For 9 elemental crystals, we calculated the Fermi velocity and density of states near the Fermi level with PBEsol+SOC, using Elk. The results are collected in the table below. Relaxation of the crystal structures had been carried out earlier, with PBE.

```
crystal	structure	mean Fermi velocity (×10⁵ m/s)	DOS within 0.2 eV of the Fermi level (states/eV per atom)
Ti	hcp	2.684	1.103
Ta	hcp	4.490	1.347
Nb	bcc	5.528	1.535
Ta	bcc	5.740	1.409
Mo	bcc	7.689	0.624
Na	bcc	10.659	0.463
Sb	fcc	13.246	0.706
In	bcc	14.134	0.484
Al	hcp	14.670	0.426
```

In general, the density of states near the Fermi level is lower where the Fermi velocity is higher, with some exceptions. Compared with Ti, Nb has a higher Fermi velocity (5.528 ×10⁵ m/s versus 2.684 ×10⁵ m/s) but a density of states near the Fermi level that is higher (1.535 states/eV per atom versus 1.103 states/eV per atom), contrary to the general tendency. Among these crystals, Nb has the highest density of states near the Fermi level, 1.535 states/eV per atom, and Al the lowest, 0.426 states/eV per atom.